Calculated minimum direct gaps of crystals of space group R3 that contain oxygen

The table below holds 10 crystals of space group R3 that contain oxygen. Its columns give the minimum direct gaps. The values come from calculations with HSE06 in VASP. The atomic positions and cells had already been relaxed with PBEsol. Mean atomic mass needs no calculation of the crystal. The formula fixes it.

\begin{tabular}{lrr}
\hline
crystal & mean atomic mass (u) & minimum direct gap (eV) \\
\hline
Y3ScO6 & 41 & 6.309 \\
La5AlO9 & 58 & 5.512 \\
ScAl2InO6 & 31 & 5.279 \\
AlGa2InO6 & 38 & 4.665 \\
Sc3BiO6 & 44 & 4.181 \\
ScIn3O6 & 49 & 3.805 \\
CaTiFe2O6 & 30 & 3.406 \\
Li2BiSbO6 & 44 & 3.325 \\
AlFe2BiO6 & 44 & 2.727 \\
Li2VBiO6 & 37 & 2.454 \\
\hline
\end{tabular}

- The largest minimum direct gap in the table is that of Y3ScO6. The smallest is that of Li2VBiO6.
- The minimum direct gap does not follow the mean atomic mass in any clear way. Neither rises nor falls with the other.
- Split the table into two groups. The 4 crystals that contain bismuth average 3.172 eV in minimum direct gap. The rest average 4.829 eV.